### Calculated elastic constant C33 and maximum zone-centre phonon frequency without LO shift of crystals of three elements

Below are 11 crystals of three elements. Their elastic constant C33 and maximum zone-centre phonon frequency without LO shift come from calculations with PET-MAD-S 1.6 in UPET.

| crystal | structure | C33 (GPa) | max. phonon at Γ, no LO shift (cm⁻¹) |
|---|---|---|---|
| HfTi5N6 | P-6m2 | 609.4 | 710 |
| ZrMoN2 | R-3m | 346.8 | 530 |
| Mo2AsP | P-6m2 | 448.9 | 407 |
| Si4Ge5Sn | I-4m2 | 112.7 | 399 |
| Al3Ga2As5 | R3m | 136.9 | 387 |
| Al3Pd4Pb | R3 | 192.0 | 303 |
| CdSn3S4 | R-3m | 88.0 | 240 |
| GeSnS2 | R-3m | 84.9 | 224 |
| Ba2HfSe4 | I4/mmm | 93.8 | 220 |
| TlCuTe2 | I-42d | 58.7 | 177 |
| Ag3Pd3Sn2 | R3m | 186.3 | 159 |

In most cases, a higher maximum zone-centre phonon frequency without LO shift goes with a higher elastic constant C33. There may be exceptions. An exception is CdSn3S4. Its maximum zone-centre phonon frequency without LO shift is higher than that of Ag3Pd3Sn2, at 240 cm⁻¹ against 159 cm⁻¹. Its elastic constant C33 is lower, though, at 88.0 GPa against 186.3 GPa. The maximum zone-centre phonon frequency without LO shift is highest for HfTi5N6, at 710 cm⁻¹. It is lowest for Ag3Pd3Sn2, at 159 cm⁻¹.